Formation energy, elastic constant C11 and Young's modulus of crystals of space group R3c

The table we put together listed the formation energy, elastic constant C11 and Young's modulus of 9 crystals of space group R3c, all calculated with PBEsol in VASP 6.6.1.

| crystal | formation energy (eV/atom) | C11 (GPa) | Young's modulus (GPa) |
|---|---|---|---|
| AlInO3 | -2.3622 | 375.9 | 257 |
| LiTaO3 | -2.7912 | 236.0 | 223 |
| ScGaO3 | -2.7631 | 328.4 | 204 |
| ZrCdO3 | -2.5248 | 297.9 | 178 |
| RuBiO3 | -1.0360 | 304.7 | 169 |
| LiBiO3 | -1.3095 | 177.7 | 163 |
| NaBiO3 | -1.1895 | 180.8 | 144 |
| AgNO3 | -0.3458 | 58.6 | 26 |
| Au3PS3 | -0.0495 | 46.5 | 22 |

When we lined up Young's modulus against formation energy, the crystals with a higher Young's modulus mostly had a lower formation energy, though not in every case. One exception was AlInO3 against ScGaO3. AlInO3 had the higher Young's modulus (257 GPa against 204 GPa), yet its formation energy was higher, -2.3622 eV/atom against -2.7631 eV/atom. Of all the crystals, Au3PS3 had the highest formation energy, -0.0495 eV/atom, and LiTaO3 had the lowest formation energy, -2.7912 eV/atom.